Here we look at 14 crystals that contain zinc. Their band gap and volume per atom, given in the table, come from calculations with PBE carried out in VASP.

```
crystal,structure,band gap (eV),volume per atom (Å³)
CaZnF4,I4_1/a,5.103,13.391
Cs2SrZnBr6,I4/m,2.798,36.514
Zn4Ge3SnO12,Cm,1.984,14.909
Cs2ZnSnBr6,I4/m,1.146,35.541
ZnSeO4,P2/c,0.411,10.593
TiZnSeC,R3m,0.386,18.107
Ba2ZnBi2,Ibam,0.157,38.834
Zn3Ag,P-6m2,0.000,15.680
ZnS,rock salt,0.000,16.621
ZnCo2Te4,spinel,0.000,23.535
ZnCdHg4Te4S2,P3m1,0.000,32.148
ZnCdCu2O4,Pm,0.000,13.113
ErZn5,P6/mmm,0.000,17.459
Zn2AgAuPd2,P-6m2,0.000,15.881
```

No clear connection between the band gap and the volume per atom can be read from these values. The volume per atom is largest for Ba2ZnBi2, at 38.834 Å³, and smallest for ZnSeO4, at 10.593 Å³. We should expect the volumes from PBE to be slightly too large and the densities correspondingly slightly too low.